The following table holds the basal-plane product of resistivity and mean free path and Poisson's ratio of 7 crystals of space group P6/mmm that contain boron. All values come from calculations with r2SCAN in VASP 6.6.1.

\begin{tabular}{lrr}
\hline
crystal & basal-plane product of resistivity and mean free path (×10⁻¹⁶ Ω m²) & Poisson's ratio \\
\hline
AlB2 & 11.321 & 0.2269 \\
ZrB2 & 22.157 & 0.1308 \\
TaB2 & 5.833 & 0.2351 \\
NbB2 & 6.135 & 0.2127 \\
YB2 & 11.134 & 0.1419 \\
MgB2 & 8.597 & 0.1735 \\
MoB2 & 5.600 & 0.2712 \\
\hline
\end{tabular}

In most cases a higher Poisson's ratio comes with a smaller basal-plane product of resistivity and mean free path. AlB2 departs from this tendency. Its Poisson's ratio is higher than that of MgB2 (0.2269 against 0.1735), but its basal-plane product of resistivity and mean free path is larger (11.321 ×10⁻¹⁶ Ω m² against 8.597 ×10⁻¹⁶ Ω m²). ZrB2 gives the largest basal-plane product of resistivity and mean free path, 22.157 ×10⁻¹⁶ Ω m². At the other end, MoB2 gives 5.600 ×10⁻¹⁶ Ω m².